This table lists 9 crystals of three elements together with their mean nearest-neighbour distance, density of states near the Fermi level, density and formation energy, each computed with PBE as implemented in VASP 6.6.1.

```
crystal	structure	mean nearest-neighbour distance (Å)	DOS within 0.2 eV of the Fermi level (states/eV per atom)	density (g/cm³)	formation energy (eV/atom)
Zr2CO	R-3m	2.31	0.30	6.85	-1.84
ZnAlAu	half-Heusler	2.63	0.35	8.56	-0.29
FeNi3Si2	P-3m1	2.34	0.57	7.28	-0.44
W4BS	I-4m2	2.24	0.63	14.99	0.41
TaNbNi6	Pmm2	2.53	0.65	10.51	-0.34
GaPt6As	P4/mmm	2.79	0.71	17.41	-0.21
MgCuS2	P-4m2	2.34	0.81	3.08	-0.70
FeNi2Pt	Pmm2	2.54	0.84	12.25	-0.15
CoCu2Mo	Amm2	2.54	0.87	9.28	0.23
```

In broad terms, the density tends to be higher where the formation energy is higher. Comparing CoCu2Mo with GaPt6As illustrates a departure from the trend. With a formation energy of 0.23 eV/atom against -0.21 eV/atom, CoCu2Mo might be expected to follow the pattern, yet its density of 9.28 g/cm³ is lower than the 17.41 g/cm³ found for GaPt6As. Across the table, the formation energy spans from -1.84 eV/atom in Zr2CO up to 0.41 eV/atom in W4BS.